## Mean nearest-neighbour distance and density of crystals of space group P3m1

MACE calculations at the MACE-MPA-0+D3(BJ) level were carried out for 13 crystals of space group P3m1, and the resulting mean nearest-neighbour distance and density are tabulated below. The mean atomic mass given in the table is derived from the formula, not from the calculations.

```
crystal	mean nearest-neighbour distance (Å)	mean atomic mass (u)	density (g/cm³)
ScGaN2	1.99	35.67	4.67
ScAlN2	1.94	24.99	3.42
YScIn2N4	2.15	52.44	5.53
Cd3HgS4	2.54	83.26	5.42
Al2GaAs3	2.45	58.08	4.23
Al2SeS	2.38	41.25	2.92
ScInN2	2.11	46.95	5.26
Mg2Cd4SeS5	2.50	61.46	4.11
TiSn3Se5S3	2.61	74.59	5.29
W3MoSe2S6	2.43	83.15	7.46
W4Se3S5	2.44	94.38	8.38
GaAlSb2	2.65	85.06	4.90
AlGa3SeS3	2.36	51.41	3.74
```

The mean nearest-neighbour distance ranges from 1.94 Å for ScAlN2 to 2.65 Å for GaAlSb2. Crystals with a higher mean atomic mass tend to have a larger mean nearest-neighbour distance as well. An exception is formed by W4Se3S5 and TiSn3Se5S3: the mean atomic mass of W4Se3S5 (94.38 u) is higher than that of TiSn3Se5S3 (74.59 u), yet its mean nearest-neighbour distance (2.44 Å) is smaller than that of TiSn3Se5S3 (2.61 Å). For YScIn2N4 relative to Al2SeS, too, the tendency is not observed. With 52.44 u against 41.25 u, the mean atomic mass of YScIn2N4 is higher, whereas its mean nearest-neighbour distance of 2.15 Å is smaller than the value of 2.38 Å found for Al2SeS.